Here we give the density of states near the Fermi level and distance to the site's neighbours of 16 point defects in crystals that contain oxygen. The values come from r2SCAN+rVV10 calculations in the unnamed code.

| crystal | crystal structure | defect | DOS within 0.4 eV of the Fermi level (states/eV per atom) | mean distance to neighbours (Å) |
|---|---|---|---|---|
| RuO2 | Pa-3 | S-doped, cell of 48 atoms | 0.51 | 2.1271 |
| SrCuO2 | P4/mmm | F-doped, cell of 32 atoms | 0.16 | 2.0696 |
| SnO | P4/nmm | Mn-doped, cell of 32 atoms | 0.03 | 2.0829 |
| BaRuO3 | P6_3/mmc | Sb-doped, cell of 30 atoms | 0.59 | 1.9864 |
| TaWO4 | P-42_1m | F-doped, cell of 24 atoms | 0.32 | 2.2203 |
| Ti2O | CdI2 type | Mn-doped, cell of 27 atoms | 0.41 | 2.3107 |
| VO2 | P4_2/mnm | Ti-doped, cell of 24 atoms | 0.39 | 1.9513 |
| IrO2 | P4_2/mnm | V-doped, cell of 24 atoms | 0.42 | 1.9361 |
| NaTiO2 | R3m | Zr-doped, cell of 28 atoms | 0.38 | 2.1084 |
| SrCu2O3 | Cmmm | F-doped, cell of 36 atoms | 0.31 | 2.0807 |
| Ga2CO | R3m | F-doped, cell of 28 atoms | 0.07 | 2.2509 |
| La5Sn3O | I4/mcm | Cl-doped, cell of 36 atoms | 0.82 | 2.7400 |
| MgCu2O3 | Pmmn | F-doped, cell of 48 atoms | 0.37 | 2.0740 |
| CoPtO2 | R-3m | Zr-doped, cell of 28 atoms | 0.28 | 2.0620 |
| CoPdO2 | R-3m | Al-doped, cell of 28 atoms | 0.16 | 1.8774 |
| Sr2RuO4 | I4/mmm | Bi-doped, cell of 35 atoms | 0.37 | 2.0902 |

The density of states near the Fermi level ranges from 0.03 states/eV per atom for Mn-doped SnO to 0.82 states/eV per atom for Cl-doped La5Sn3O. We see no clear link between the density of states near the Fermi level and the distance to the site's neighbours in these data. Of the crystals here, 3 contain ruthenium. For them the mean density of states near the Fermi level is 0.49 states/eV per atom, against 0.32 states/eV per atom for the others.